Using the unnamed code with r2SCAN, electronic permittivity and band gap were calculated for 6 crystals that contain potassium. The table gives the results. Structures used here were first relaxed at the PBE level. Unlike the other columns, the mean atomic mass needs no calculation, only the formula.

| crystal | structure | electronic relative permittivity | band gap (eV) | mean atomic mass (u) |
|---|---|---|---|---|
| KGaF4 | I-4m2 | 1.89 | 6.02 | 30.8 |
| KInF4 | I-4m2 | 2.03 | 4.72 | 38.3 |
| Cs3KPt2C4 | P3m1 | 6.16 | 1.32 | 87.6 |
| KScF4 | I-4m2 | 1.98 | 6.77 | 26.7 |
| K4ZnP2 | R-3m | 4.26 | 1.27 | 40.5 |
| KAlF4 | I-4m2 | 1.77 | 7.24 | 23.7 |

Broadly, where the mean atomic mass is higher, the band gap is smaller. Cs3KPt2C4 and K4ZnP2 go against this: Cs3KPt2C4 has the higher mean atomic mass (87.6 u against 40.5 u), yet its band gap is larger, 1.32 eV against 1.27 eV. Series with one element replaced by the next heavier one in its group: KAlF4 7.24 eV, KGaF4 6.02 eV, KInF4 4.72 eV. The band gap decreases at each step.